## Table of degree of spin polarisation near the Fermi level and maximum atomic spin moment for crystals of two elements

The table lists the degree of spin polarisation near the Fermi level and maximum atomic spin moment of 15 crystals of two elements, calculated with r2SCAN in GPAW. Relaxation of the structures was done separately, with PBEsol, before the present calculations. The column of mean atomic mass derives from composition alone.

| crystal | structure | degree of spin polarisation (%) | max. spin moment of an atom (μB) | mean atomic mass (u) |
|---|---|---|---|---|
| AlNi3 | Cu3Au type | 61.05 | 0.4 | 51 |
| NiCu | P4/nmm | 62.42 | 0.7 | 61 |
| NiRh2 | P-3m1 | 6.58 | 0.9 | 88 |
| TaCo2 | cubic Laves | 11.76 | 1.4 | 100 |
| FeSi | P6_3/mmc | 51.44 | 2.0 | 42 |
| Co3Rh | P-6m2 | 58.71 | 2.0 | 70 |
| CoPt | P4/mmm | 59.60 | 2.1 | 127 |
| HfFe2 | cubic Laves | 3.34 | 2.3 | 97 |
| Fe2B | I4/mcm | 36.67 | 2.4 | 41 |
| Fe3Ge | P6_3/mmc | 14.16 | 2.5 | 60 |
| YFe5 | P6/mmm | 36.85 | 2.5 | 61 |
| Fe6Si | R-3m | 37.36 | 2.6 | 52 |
| Fe3Sb | Cu3Au type | 33.84 | 2.7 | 72 |
| MnCo7 | P4/mmm | 52.63 | 3.0 | 58 |
| MnNi | CsCl type | 44.55 | 3.7 | 57 |

Sorting by degree of spin polarisation near the Fermi level gives no consistent order in maximum atomic spin moment. The 4 crystals that contain nickel have a mean maximum atomic spin moment of 1.4 μB, against 2.3 μB for the others.